For 6 crystals of space group Amm2 that contain sulfur, the table gives band gaps as calculated with LDA in GPAW. The crystal structures come from an earlier relaxation with r2SCAN+rVV10. The mean atomic mass is not a calculated result but follows from the formula.

```
crystal  band gap (eV)  mean atomic mass (u)
Ge2SeS            0.35                    64
Cd2SeS            0.00                    84
SnPbSeS           0.49                   109
PbSnS2            0.43                    98
Zn2SeS            0.00                    60
Pb2SeS            0.70                   131
```

The mean band gap is 0.54 eV among the 3 crystals that contain lead and 0.12 eV among the rest. As a rule, where the mean atomic mass is higher, the band gap is larger too. Exceptions exist. For Cd2SeS, the mean atomic mass is 84 u and the band gap 0.00 eV, for Ge2SeS they are 64 u and 0.35 eV, so the mean atomic mass of Cd2SeS is higher while its band gap is smaller.